The numbers below are calculated, not measured. They give maximum atomic spin moment and band gap on the k-point mesh for 9 crystals of four elements, from r2SCAN runs in VASP 6.6.1. The structures were relaxed first, with PBE+U. These calculations used them as they were. Gaps under 0.1 eV are given as zero. I didn't calculate the mean atomic mass. It's taken from the formula of each crystal.

| crystal | mean atomic mass (u) | max. spin moment of an atom (μB) | gap on the k-point mesh (eV) |
|---|---|---|---|
| NbMn2FeO6 (R3) | 35.46 | 4.5 | 1.0 |
| LiCr2BiO6 (Cmm2) | 41.59 | 2.1 | 0.0 |
| Ba2Lu2Mn4O11 (Cmmm) | 53.70 | 3.7 | 0.0 |
| FeAg2Si2O6 (Fdd2) | 38.52 | 3.6 | 0.0 |
| LiV2PbF9 (C2/c) | 37.46 | 1.9 | 1.1 |
| Ca2MnGe2O8 (P4bm) | 31.41 | 2.6 | 1.8 |
| VTl2NiO4 (Imma) | 72.80 | 1.6 | 0.0 |
| Li2AlFeO4 (Pc) | 20.09 | 4.0 | 2.6 |
| Ba2LiMn3O6 (Fmmm) | 45.20 | 3.2 | 0.1 |

Crystals with a larger band gap on the k-point mesh mostly have a lower mean atomic mass. It's a tendency, not a rule. Compare Ba2LiMn3O6 with FeAg2Si2O6. Ba2LiMn3O6 has a larger band gap on the k-point mesh (0.1 eV against 0.0 eV). Its mean atomic mass, though, is higher: 45.20 u against 38.52 u.